Crystals of space group Cmcm and their mean nearest-neighbour distance, formation energy and density

We calculate the mean nearest-neighbour distance, formation energy and density of 18 crystals of space group Cmcm with PBEsol in SIESTA, and the following table reports the results. The mean atomic mass does not come from the calculations. It follows directly from the formula.

```
crystal   mean atomic mass (u)  mean nearest-neighbour distance (Å)  formation energy (eV/atom)  density (g/cm³)
Al2O3                       20                                1.880                      −2.916             4.13
MgNb2O5                     36                                1.963                      −2.626             4.85
MgHf2O5                     58                                2.013                      −3.449             7.25
NaCoF3                      28                                2.072                      −2.303             4.18
SrLaCuO4                    51                                2.098                      −2.506             6.52
KAuO2                       67                                2.182                      −0.832             5.80
NbV2C                       52                                2.235                      −0.427             7.35
YScInN3                     48                                2.272                      −1.424             6.24
BaFe2S3                     58                                2.319                      −1.149             5.05
TiSi                        38                                2.459                      −0.857             4.32
MnAl6                       31                                2.491                      −0.173             3.41
NbSi                        60                                2.500                      −0.649             6.61
HfSi                       103                                2.551                      −0.917            10.28
ZrSi                        60                                2.583                      −1.045             5.72
ZrNi                        75                                2.619                      −0.468             7.73
Cu2AuSn                    111                                2.689                      −0.030            11.76
K4P3                        36                                2.826                      −0.458             2.02
K4Sb3                       75                                3.257                      −0.471             3.16
```

The table shows a general tendency for the mean nearest-neighbour distance to rise as the formation energy rises. One exception concerns NbV2C and ZrSi: NbV2C has the higher formation energy, −0.427 eV/atom compared with −1.045 eV/atom, but its mean nearest-neighbour distance, 2.235 Å, is smaller than the 2.583 Å of ZrSi. Among these crystals, K4Sb3 has the largest mean nearest-neighbour distance, 3.257 Å, and Al2O3 the smallest, 1.880 Å. Consider ZrNi and K4Sb3. Their formation energy nearly coincides at −0.468 eV/atom and −0.471 eV/atom, while the mean nearest-neighbour distance takes the distinct values 2.619 Å and 3.257 Å. We find no steady trend in the mean nearest-neighbour distance when a single element moves down its group: TiSi 2.459 Å, ZrSi 2.583 Å, HfSi 2.551 Å.